In the table that follows, 17 films with (001) faces that contain selenium are listed together with their electron affinity, ionisation energy and band gap, as calculated with HSE06@PBE in GPAW 26.7.0. All calculations were performed on structures that had been relaxed with PBEsol beforehand.

```
crystal           crystal structure                    film  electron affinity (eV)  ionisation energy (eV)  band gap (eV)
CaSe(001)                 rock salt                   5.9 Å                   1.913                   5.488            3.6
BaSe(001)                 rock salt                   9.8 Å                   2.051                   4.824            2.8
Te3Se2O10(001)                    –  9 Å, Se at the surface                   3.389                   7.197            3.8
PbSe(001)                 rock salt                  12.2 Å                   3.391                   4.641            1.3
CaSeO4(001)                  I4_1/a                  11.6 Å                   3.462                   8.966            5.5
TlHgSe(001)                       –  7 Å, Tl at the surface                   3.531                   4.484            1.0
BaSeS3(001)                  P2_1/m                  13.6 Å                   3.531                   5.529            2.0
Si5Se2O8(001)                     –  9 Å, Se at the surface                   3.662                   7.194            3.5
Zr3Si3Se4O8(001)                  –  8 Å, Se at the surface                   3.784                   5.024            1.2
Sn2PbSe3(001)                     –  9 Å, Sn at the surface                   3.805                   4.440            0.6
BiSeCl(001)                    Pnma                  15.0 Å                   3.997                   6.367            2.4
Bi2Se3(001)                    Pnma                  11.4 Å                   4.103                   5.751            1.6
Ca3Mo3Se4O8(001)                  –  8 Å, Se at the surface                   4.114                   6.193            2.1
RuSe2(001)                     Pa-3                   5.9 Å                   4.194                   5.396            1.2
PdPtSe4(001)                 P2_1/c                  11.8 Å                   4.433                   5.175            0.7
PdPtSe2S2(001)               P2_1/c                  11.2 Å                   4.858                   5.310            0.5
Ta3In3Se4O8(001)                  –  8 Å, Se at the surface                   5.141                   6.309            1.2
```

Of all entries, the band gap of CaSeO4(001) is the largest, with 5.5 eV. The band gap of PdPtSe2S2(001) is the smallest, with 0.5 eV. The band gap and the ionisation energy are broadly related in the same sense, a larger band gap usually going with a higher ionisation energy. Comparison of BaSe(001) with Ta3In3Se4O8(001) shows a departure from this pattern. The band gap of BaSe(001) is larger (2.8 eV compared with 1.2 eV), whereas its ionisation energy is lower (4.824 eV compared with 6.309 eV). PbSe(001) and PdPtSe2S2(001) constitute a further case in which the tendency is not obeyed. Despite the larger band gap of PbSe(001) (1.3 eV, as against 0.5 eV), the ionisation energy calculated for PbSe(001), 4.641 eV, is lower than the 5.310 eV of PdPtSe2S2(001). Averaged over the 3 crystals that contain calcium, the band gap amounts to 3.7 eV. For the rest of the table the corresponding mean is 1.7 eV.